# Computed elastic constant C13 and Poisson's ratio for crystals of space group P4mm

For 11 crystals of space group P4mm, the table gives elastic constant C13 and Poisson's ratio as calculated with PET-OMat-S in UPET.

| crystal | C13 (GPa) | Poisson's ratio |
|---|---|---|
| TaFeNiPt | 161 | 0.3247 |
| MnNi4Pd2Pt | 133 | 0.3039 |
| MnFe3Co2Pd2 | 147 | 0.3170 |
| Fe3CoNiPt | 173 | 0.3370 |
| HfFeCo3Ni3 | 146 | 0.3018 |
| NbAlRhW | 157 | 0.4585 |
| ZnFeCuMo | 133 | 0.3336 |
| MnFe3Ni3Pd | 160 | 0.3193 |
| Ti5Al10Mo | 73 | 0.2449 |
| TaNbW2 | 171 | 0.3598 |
| CoNi3Pt4 | 165 | 0.3276 |

Fe3CoNiPt shows the highest elastic constant C13 here (173 GPa), Ti5Al10Mo the lowest (73 GPa). A tendency is clear: where the elastic constant C13 is higher, the Poisson's ratio is mostly higher too. Against the trend, the Poisson's ratio of MnFe3Ni3Pd (0.3193) is lower than that of ZnFeCuMo (0.3336), even though the elastic constant C13 of MnFe3Ni3Pd is higher, 160 GPa against 133 GPa. In CoNi3Pt4 versus NbAlRhW the tendency breaks down too. Although CoNi3Pt4 has the higher elastic constant C13, at 165 GPa against 157 GPa, the Poisson's ratio of CoNi3Pt4 (0.3276) is lower than that of NbAlRhW (0.4585).